For 10 crystals of three elements, the elastic constant C12 and shear modulus were computed with vdW-DF3-opt2, using Quantum ESPRESSO 7.5. The results are given in the table.

| crystal | structure | C12 (GPa) | shear modulus (GPa) |
|---|---|---|---|
| GaAgTe2 | P-4m2 | 29.81 | 14 |
| GaAgSe2 | P-4m2 | 30.03 | 16 |
| Y3MgO | Pm-3m | 42.96 | 50 |
| InNiSb | half-Heusler | 58.51 | 33 |
| TiPtGe | half-Heusler | 134.34 | 60 |
| PtIrSi | half-Heusler | 139.19 | 90 |
| InNi2Cu | P4/mmm | 116.82 | 67 |
| La3MgO | Pm-3m | 36.34 | 34 |
| GaInS3 | P6_3/mmc | 77.75 | 25 |
| GaInSe3 | P6_3/mmc | 66.28 | 15 |

Of all the crystals listed, PtIrSi has the highest shear modulus, at 90 GPa. The lowest value belongs to GaAgTe2, at 14 GPa. The shear modulus and the elastic constant C12 tend to go together in this table: a higher shear modulus usually comes with a higher elastic constant C12.

The trend does not hold for Y3MgO and GaInS3. The shear modulus is 50 GPa for Y3MgO and 25 GPa for GaInS3, while the elastic constant C12 is 42.96 GPa and 77.75 GPa respectively, so the elastic constant C12 of Y3MgO is lower. Averaged over the 4 crystals that contain gallium, the shear modulus is 18 GPa. For the remaining crystals the mean is 56 GPa.